## Computed elastic constant C13 and minimum optical phonon frequency for a set of crystals that contain tin

Listed here are 10 crystals that contain tin together with their elastic constant C13 and minimum optical phonon frequency, as calculated in SevenNet at the SevenNet-l3i5 level.

\begin{tabular}{lrr}
\hline
crystal & C13 (GPa) & min. optical phonon at Γ (cm⁻¹) \\
\hline
TiSnO2 (R-3m) & 3.6 & -159 \\
Li4Mg2SnPb (R-3m) & 20.5 & 41 \\
Mg2SnPF3 (P4/mmm) & 27.7 & -244 \\
Ca6GeSnO2 (P4/mmm) & 39.0 & 55 \\
Ge4Sn (I-4m2) & 43.3 & 38 \\
Zr10AlCd6Sn (P-31m) & 62.6 & 14 \\
Ba2SrSn3O9 (P-3m1) & 82.0 & -91 \\
Mn3Fe3Sn2 (P-6m2) & 113.2 & 79 \\
TiSnC2 (R-3m) & 123.6 & 89 \\
VSiSnC (P3m1) & 123.9 & 63 \\
\hline
\end{tabular}

In terms of minimum optical phonon frequency, TiSnC2 comes top with 89 cm⁻¹ and Mg2SnPF3 bottom with -244 cm⁻¹. As a rule, though not always, a higher elastic constant C13 comes with a higher minimum optical phonon frequency. The tendency does not hold for Ba2SrSn3O9 and Li4Mg2SnPb. Although Ba2SrSn3O9 has a higher elastic constant C13 (82.0 GPa, against 20.5 GPa for Li4Mg2SnPb), its minimum optical phonon frequency of -91 cm⁻¹ is lower than the 41 cm⁻¹ of Li4Mg2SnPb.

Where a phonon frequency is shown with a minus sign, it is imaginary, and the structure cannot be regarded as stable in this form.